# Calculated density, product of resistivity and mean free path and net spin moment per atom of crystals that contain germanium

Here is what I got for 8 crystals that contain germanium. The table lists their density, product of resistivity and mean free path and net spin moment per atom, all calculated with PBE in VASP 6.6.1.

| crystal | structure | density (g/cm³) | resistivity × mean free path (×10⁻¹⁶ Ω m²) | net moment per atom (μB) |
|---|---|---|---|---|
| HfVGe2 | R-3m | 8.7 | 18.77 | 0.18 |
| Ru2Ge3 | I4/mmm | 9.4 | 12.01 | 0.20 |
| MnFe2Ge | Heusler | 8.6 | 12.95 | 0.75 |
| MnRh2Ge | Heusler | 9.9 | 12.98 | 1.19 |
| MnCo2Ge | Heusler | 8.7 | 13.22 | 1.25 |
| Mn3Ge | Cu3Au type | 8.1 | 9.88 | 1.32 |
| FeCo2Ge | Heusler | 8.7 | 9.92 | 1.40 |
| Fe3Ge | Cu3Au type | 8.3 | 11.43 | 1.60 |

- I get the largest product of resistivity and mean free path for HfVGe2, 18.77 ×10⁻¹⁶ Ω m², and the smallest product of resistivity and mean free path for Mn3Ge, 9.88 ×10⁻¹⁶ Ω m².
- In general, the net spin moment per atom goes down as the product of resistivity and mean free path goes up. Where the product of resistivity and mean free path is larger, the net spin moment per atom tends to be smaller.
- One case that doesn't fit is MnCo2Ge compared with Ru2Ge3. The product of resistivity and mean free path of MnCo2Ge is 13.22 ×10⁻¹⁶ Ω m² and that of Ru2Ge3 is 12.01 ×10⁻¹⁶ Ω m², but the net spin moment per atom of MnCo2Ge (1.25 μB) is larger than the 0.20 μB of Ru2Ge3.